This table gives calculated density and mean nearest-neighbour distance for 10 crystals that contain antimony. The calculations used PBE+D3(BJ) and were run in VASP. No calculation was needed for the mean atomic mass. It is fixed by each formula.

| crystal | structure | mean atomic mass (u) | density (g/cm³) | mean nearest-neighbour distance (Å) |
|---|---|---|---|---|
| BiSbTeSe2 | R-3m | 123 | 7.09 | 2.91 |
| Al2Sb4As3P3 | P3m1 | 72 | 4.31 | 2.53 |
| ScSbTe2S | Cm | 91 | 5.53 | 2.75 |
| AlIn4SbAs4 | I-4 | 91 | 5.32 | 2.57 |
| AuSbS2 | P3m1 | 96 | 6.23 | 2.45 |
| PtSb2 | I4/mmm | 146 | 11.15 | 2.88 |
| AlIn4SbAs2P2 | C2 | 82 | 5.03 | 2.51 |
| NbSbI4Cl4 | Imm2 | 86 | 4.51 | 2.58 |
| Sb16Te3 | R-3m | 123 | 6.75 | 2.96 |
| Bi2SbTe3 | P3m1 | 154 | 7.78 | 3.08 |

The largest mean nearest-neighbour distance belongs to Bi2SbTe3 (3.08 Å), the smallest mean nearest-neighbour distance to AuSbS2 (2.45 Å). On the whole, the mean nearest-neighbour distance and the mean atomic mass rise together, though not in every case. The tendency does not hold for NbSbI4Cl4 and AuSbS2. With 2.58 Å, NbSbI4Cl4 has a larger mean nearest-neighbour distance than AuSbS2 (2.45 Å), while its mean atomic mass, 86 u, is lower than that of AuSbS2 (96 u).